For 10 crystals of three elements, the table gives the band gaps as calculated with HSE06 in VASP. The geometries come from an earlier relaxation with PBE. The column of mean atomic mass is derived from the formula and is not a result of the calculations.

| crystal | structure | band gap (eV) | mean atomic mass (u) |
|---|---|---|---|
| Pt2NCl | P4_2 | 0.00 | 109.90 |
| ZnCuTe2 | Pmc2_1 | 0.00 | 96.03 |
| Al3InSb4 | P-43m | 1.45 | 85.35 |
| BiHS | P4/nmm | 0.90 | 80.68 |
| Ga6AsP5 | P3m1 | 1.73 | 54.01 |
| ZnCuS2 | Pmc2_1 | 0.00 | 48.26 |
| SrTiO3 | R3m | 3.58 | 36.70 |
| Na2ZnO2 | P2_1/c | 2.94 | 28.67 |
| ZrSi5N8 | R-3m | 2.91 | 24.55 |
| Be4TeO7 | F-43m | 2.91 | 22.97 |

Averaged over the 3 crystals that contain oxygen, the band gap is 3.14 eV. Averaged over the others, it is 1.00 eV. A higher mean atomic mass generally goes with a smaller band gap. An exception: Al3InSb4, with a higher mean atomic mass than ZnCuS2 (85.35 u against 48.26 u), has a band gap of 1.45 eV, which is larger than the 0.00 eV of ZnCuS2.